Using Quantum ESPRESSO, PBEsol calculations were carried out for 10 crystals that contain bismuth. The table holds their calculated formation energy and Fermi velocity. No calculation was needed for the mean atomic mass, which followed from the formula.

| crystal | structure | formation energy (eV/atom) | mean atomic mass (u) | mean Fermi velocity (×10⁵ m/s) |
|---|---|---|---|---|
| PbBi | rock salt | 0.10 | 208.09 | 13.06 |
| HfCdBi2 | R-3m | 0.00 | 177.22 | 7.17 |
| HgGeBi2 | P3m1 | 0.28 | 172.79 | 4.36 |
| InBi | Pmmn | 0.00 | 161.90 | 10.48 |
| HgSiBi2 | P3m1 | 0.38 | 161.66 | 4.61 |
| CdPtRhBi | F-43m | -0.03 | 154.84 | 3.43 |
| CaHgBi | half-Heusler | -0.47 | 149.88 | 4.92 |
| SrZrBi2 | R-3m | -0.61 | 149.20 | 5.72 |
| NiBi | NiAs type | -0.04 | 133.84 | 6.27 |
| Cd2BiCl | R3m | -0.19 | 117.31 | 3.97 |

Of all entries, HgSiBi2 gave the highest formation energy (0.38 eV/atom) and SrZrBi2 the lowest (-0.61 eV/atom). The formation energy mostly rose with the mean atomic mass across the table. Against this, HfCdBi2 had a higher mean atomic mass than HgSiBi2 (177.22 u and 161.66 u), while its formation energy was lower (0.00 eV/atom and 0.38 eV/atom).